### Results for crystals that contain gallium: band gap and effective electron mass

We calculated the band gap and effective electron mass of 12 crystals that contain gallium with r2SCAN+rVV10, using VASP 6.6.1. The results are collected in the table. Structure relaxation had been done in advance, with PBEsol. The mean atomic mass was not a result of the calculations. It follows from the formula.

```
crystal     structure  band gap (eV)  electron mass (mₑ)  mean atomic mass (u)
ScGaO3           C2/c          3.295                0.47                    33
Sc2GaInO6       P-6m2          2.953                0.42                    37
Al2Ga2GeO8       C2/m          3.641                0.35                    30
AlGa5P6          P3m1          1.692                0.32                    47
Mg4Ga2O7     P6_3/mmc          3.146                0.31                    27
ScAl2GaN4          Cm          3.535                0.30                    28
Y6ScGaN8         C2/m          0.714                0.25                    48
InGaZnO4          R3m          1.666                0.22                    45
Y2Ga3InN6        P31m          1.319                0.18                    49
Ga3AsPN          P2_1          1.679                0.13                    55
GaInP2           P3m1          1.047                0.12                    62
AlGaAg2Te4        I-4          1.135                0.11                   103
```

The mean atomic mass and the effective electron mass mostly moved in opposite directions: where the mean atomic mass was higher, the effective electron mass was usually smaller. An exception to this was found in ScGaO3 compared with Mg4Ga2O7: 33 u against 27 u for the mean atomic mass, which is higher for ScGaO3, but 0.47 mₑ against 0.31 mₑ for the effective electron mass, which is larger for ScGaO3. We saw the same kind of deviation for Sc2GaInO6 and ScAl2GaN4. Here Sc2GaInO6 showed the higher mean atomic mass (37 u, compared with 28 u for ScAl2GaN4), but the effective electron mass computed for Sc2GaInO6, 0.42 mₑ, was larger than the 0.30 mₑ computed for ScAl2GaN4. For the 5 crystals that contain oxygen, the mean effective electron mass came to 0.35 mₑ, compared with 0.20 mₑ for the others. At the top of the range for effective electron mass was ScGaO3 with 0.47 mₑ. At the bottom was AlGaAg2Te4 with 0.11 mₑ.